Using SevenNet-0 calculations run in SevenNet 0.13.0, the Poisson's ratio, bulk modulus and lattice parameter a were determined for 11 crystals with the antifluorite structure. The results are shown below.

| crystal | Poisson's ratio | bulk modulus (GPa) | a (Å) |
|---|---|---|---|
| Al2Ni | 0.3483 | 126.71 | 5.63 |
| Hf2Co | 0.4612 | 132.49 | 6.19 |
| Mg2Ge | 0.3154 | 47.77 | 6.42 |
| Mg2Si | 0.3224 | 53.96 | 6.36 |
| Mg2Pb | 0.3157 | 32.38 | 6.92 |
| Be2Ge | 0.4027 | 89.07 | 5.44 |
| K2O | 0.2691 | 26.67 | 6.47 |
| Cu2Ge | 0.4484 | 102.95 | 5.67 |
| Al2Pt | 0.3965 | 124.95 | 5.95 |
| Co2P | 0.3735 | 202.22 | 5.17 |
| Al2Au | 0.4202 | 107.01 | 6.06 |

On the whole, the Poisson's ratio follows the bulk modulus, with crystals of higher bulk modulus mostly showing a higher Poisson's ratio. A counterexample is provided by Co2P, whose bulk modulus of 202.22 GPa is higher than the 102.95 GPa of Cu2Ge, while its Poisson's ratio of 0.3735 is lower than that of Cu2Ge, which is 0.4484. Of the crystals listed, Hf2Co has the highest Poisson's ratio (0.4612), while the lowest Poisson's ratio belongs to K2O (0.2691).